Crystals of space group I-43d: Poisson's ratio, elastic constant C12 and shear modulus

For 8 crystals of space group I-43d, the Poisson's ratio, elastic constant C12 and shear modulus were computed at the MACE-MPA-0 level with MACE 0.3.16. The results are collected in the table.

| crystal | Poisson's ratio | C12 (GPa) | shear modulus (GPa) |
|---|---|---|---|
| La4Sn3 | 0.240 | 15.0 | 24 |
| In4Si3O12 | 0.299 | 46.3 | 34 |
| La3Au3As4 | 0.347 | 54.1 | 24 |
| La3Pd3As4 | 0.394 | 58.2 | 16 |
| Zr3N4 | 0.427 | 64.0 | 10 |
| Sn3N4 | 0.341 | 99.0 | 40 |
| Ge3N4 | 0.286 | 144.0 | 90 |
| Si3N4 | 0.254 | 197.4 | 153 |

The highest Poisson's ratio in the table is found for Zr3N4 (0.427), the lowest for La4Sn3 (0.240). Where the Poisson's ratio is higher, the shear modulus is, as a rule, lower. An exception is formed by Sn3N4 and La4Sn3: the Poisson's ratio of Sn3N4 (0.341) is higher than that of La4Sn3 (0.240), yet its shear modulus (40 GPa) is higher than that of La4Sn3 (24 GPa). When one element is replaced by its heavier group homologues, as in Si3N4 0.254, Ge3N4 0.286, Sn3N4 0.341, the Poisson's ratio is found to increase at each step.